**A table of Young's modulus, Poisson's ratio and Grüneisen parameter for crystals of space group Cm**

Using VASP with PBEsol, the Young's modulus, Poisson's ratio and Grüneisen parameter were calculated for 6 crystals of space group Cm, and the table below gives the values.

```
crystal,Young's modulus (GPa),Poisson's ratio,Grüneisen parameter at 300 K
Mg6BiSb3,48.9,0.3151,1.524
Zn3CdSe4,61.9,0.3288,0.655
In3SbAsP,66.5,0.2933,0.532
Al3SbAsP,94.1,0.2732,0.433
Ga3SbAsP,102.2,0.2443,0.686
B3SbAsP,275.9,0.1605,0.759
```

Of all the entries, Mg6BiSb3 reaches the largest Grüneisen parameter and Al3SbAsP the smallest Grüneisen parameter, at 1.524 and 0.433 respectively. Judging from these values, Poisson's ratio and Grüneisen parameter are not related in any evident manner.